## Calculated volume per atom, Poisson's ratio and elastic constant C44 for crystals that contain ruthenium

The values in the table are computed ones: the volume per atom, Poisson's ratio and elastic constant C44 of 11 crystals that contain ruthenium, from PET-OMat-S runs in UPET.

| crystal | volume per atom (Å³) | Poisson's ratio | C44 (GPa) |
|---|---|---|---|
| CoIr2Ru3 (P-3m1) | 13.7 | 0.236 | 156 |
| RuSe2 (Pa-3) | 18.0 | 0.243 | 69 |
| Co5Ir5Ru2 (P3m1) | 13.1 | 0.275 | 100 |
| Co2RhRu (P3m1) | 12.6 | 0.277 | 97 |
| Ru8W (I4/mmm) | 14.1 | 0.278 | 207 |
| TaRhRu2 (P4/mmm) | 14.8 | 0.300 | 169 |
| Ti2RuMo (Heusler) | 15.2 | 0.361 | 42 |
| VRuN2 (P4/mmm) | 9.4 | 0.391 | 49 |
| NiRuSi4 (R-3m) | 14.3 | 0.401 | 37 |
| ZrRuSi2 (P4/mmm) | 15.2 | 0.409 | 61 |
| NiRu3Si8 (R-3m) | 14.8 | 0.414 | 42 |

NiRu3Si8 has the highest Poisson's ratio in the table, at 0.414, and CoIr2Ru3 has the lowest Poisson's ratio, at 0.236. Most crystals with a higher Poisson's ratio show a lower elastic constant C44, but this holds as a tendency rather than a rule. Compare TaRhRu2 with RuSe2. Although TaRhRu2 has a higher Poisson's ratio (0.300 versus 0.243), its elastic constant C44 is higher (169 GPa versus 69 GPa). For Co5Ir5Ru2 the Poisson's ratio is 0.275, for Ru8W it is 0.278, almost the same. Their elastic constant C44, on the other hand, is 100 GPa and 207 GPa.